Calculations with r2SCAN in the unnamed code gave the change in volume per atom, distance to the site's neighbours, substitution energy and maximum gap near the Fermi level of 12 point defects in crystals that contain magnesium, which the table reports.

```json
[
  {"crystal": "Mg2ZnO3", "crystal structure": "P2/m", "defect": "Li-doped, cell of 48 atoms", "change in volume (%)": -0.738, "mean distance to neighbours (Å)": 2.154, "substitution energy (eV)": 0.3, "max. gap near the Fermi level (eV)": 3.746},
  {"crystal": "MgTe", "crystal structure": "NiAs type", "defect": "Bi-doped, cell of 48 atoms", "change in volume (%)": 0.374, "mean distance to neighbours (Å)": 2.995, "substitution energy (eV)": 2.6, "max. gap near the Fermi level (eV)": 1.039},
  {"crystal": "Mg2Si2AsP3", "crystal structure": "C2", "defect": "Sb-doped, cell of 64 atoms", "change in volume (%)": 0.793, "mean distance to neighbours (Å)": 2.636, "substitution energy (eV)": 0.9, "max. gap near the Fermi level (eV)": 1.508},
  {"crystal": "MgGeAs2", "crystal structure": "I-42d", "defect": "Ta-doped, cell of 32 atoms", "change in volume (%)": 0.903, "mean distance to neighbours (Å)": 2.481, "substitution energy (eV)": 0.7, "max. gap near the Fermi level (eV)": 0.630},
  {"crystal": "MgSe", "crystal structure": "rock salt", "defect": "Te-doped, cell of 54 atoms", "change in volume (%)": 1.077, "mean distance to neighbours (Å)": 2.850, "substitution energy (eV)": 1.2, "max. gap near the Fermi level (eV)": 2.316},
  {"crystal": "Mg3Zn2O5", "crystal structure": "R-3m", "defect": "Ga-doped, cell of 40 atoms", "change in volume (%)": 1.266, "mean distance to neighbours (Å)": 2.063, "substitution energy (eV)": 1.5, "max. gap near the Fermi level (eV)": 2.820},
  {"crystal": "MgSiN2", "crystal structure": "Pna2_1", "defect": "F-doped, cell of 32 atoms", "change in volume (%)": 1.362, "mean distance to neighbours (Å)": 1.874, "substitution energy (eV)": 1.1, "max. gap near the Fermi level (eV)": 3.264},
  {"crystal": "MgSiO3", "crystal structure": "R-3", "defect": "Au-doped, cell of 70 atoms", "change in volume (%)": 1.739, "mean distance to neighbours (Å)": 2.251, "substitution energy (eV)": 8.9, "max. gap near the Fermi level (eV)": 3.771},
  {"crystal": "MgZn2O3", "crystal structure": "Pmm2", "defect": "S-doped, cell of 48 atoms", "change in volume (%)": 2.398, "mean distance to neighbours (Å)": 2.292, "substitution energy (eV)": 2.6, "max. gap near the Fermi level (eV)": 1.903},
  {"crystal": "MgWO4", "crystal structure": "P2/c", "defect": "In-doped, cell of 24 atoms", "change in volume (%)": 2.934, "mean distance to neighbours (Å)": 2.164, "substitution energy (eV)": 4.1, "max. gap near the Fermi level (eV)": 3.624},
  {"crystal": "MgZnSi2N4", "crystal structure": "P2_1", "defect": "S-doped, cell of 32 atoms", "change in volume (%)": 4.806, "mean distance to neighbours (Å)": 2.221, "substitution energy (eV)": 3.9, "max. gap near the Fermi level (eV)": 3.380},
  {"crystal": "Mg2ZnCdO4", "crystal structure": "Pmm2", "defect": "Bi-doped, cell of 32 atoms", "change in volume (%)": 5.711, "mean distance to neighbours (Å)": 2.403, "substitution energy (eV)": 3.6, "max. gap near the Fermi level (eV)": 2.099}
]
```

- Of all entries, Au-doped MgSiO3 has the largest maximum gap near the Fermi level (3.771 eV) and Ta-doped MgGeAs2 the smallest maximum gap near the Fermi level (0.630 eV).
- In most cases, a larger distance to the site's neighbours goes with a smaller maximum gap near the Fermi level.
- Au-doped MgSiO3 and Ga-doped Mg3Zn2O5 depart from this tendency. The distance to the site's neighbours of Au-doped MgSiO3 is larger (2.251 Å against 2.063 Å), but its maximum gap near the Fermi level is larger (3.771 eV against 2.820 eV).
- For Au-doped MgSiO3 and S-doped MgZn2O3, the distance to the site's neighbours nearly coincides (2.251 Å, 2.292 Å), while the maximum gap near the Fermi level separates them (3.771 eV, 1.903 eV).

All defects carry no charge. Their energies refer to exchange of atoms with the pure elements.